# Oxygen interstitials: maximum gap near the Fermi level and defect formation energy

The table below lists the maximum gap near the Fermi level and defect formation energy of 16 oxygen interstitials, calculated with r2SCAN in VASP.

```
crystal   crystal structure                            defect  max. gap near the Fermi level (eV)  defect formation energy (eV)
Li2SiO3              Cmc2_1  O interstitial, cell of 49 atoms                               4.702                           2.0
Zn2CdS3               I-4m2  O interstitial, cell of 31 atoms                               1.972                           0.0
Ta2O5                  C2/c  O interstitial, cell of 29 atoms                               3.323                           6.2
Mg2Si          antifluorite  O interstitial, cell of 25 atoms                               0.202                          -3.3
SnSiO4               C222_1  O interstitial, cell of 25 atoms                               3.129                           1.6
CaCl2              fluorite  O interstitial, cell of 25 atoms                               4.701                           0.9
HfO2                 P2_1/c  O interstitial, cell of 25 atoms                               4.234                           7.5
RbAsF6                  R-3  O interstitial, cell of 25 atoms                               4.545                           2.5
MgZn5O6                P3m1  O interstitial, cell of 37 atoms                               1.315                           1.7
YAuO2              P6_3/mmc  O interstitial, cell of 33 atoms                               1.106                           0.1
YScTa2O8                 P2  O interstitial, cell of 25 atoms                               4.216                           1.3
KSnAs                P6_3mc  O interstitial, cell of 25 atoms                               0.661                          -2.7
ScInN2                 P3m1  O interstitial, cell of 37 atoms                               1.811                           0.5
NaMgF3                 Pnma  O interstitial, cell of 41 atoms                               4.365                           3.2
NbAlO4                I-4m2  O interstitial, cell of 31 atoms                               1.991                           1.3
MgCN2                  R-3m  O interstitial, cell of 33 atoms                               3.518                           1.6
```

Compare the maximum gap near the Fermi level and defect formation energy columns: a larger maximum gap near the Fermi level tends to go with a higher defect formation energy. An exception is the O interstitial in CaCl2: its maximum gap near the Fermi level is larger than that of the O interstitial in Ta2O5 (4.701 eV against 3.323 eV), yet its defect formation energy is lower (0.9 eV against 6.2 eV). The defect energies are for neutral defects, with atoms exchanged with the pure elements.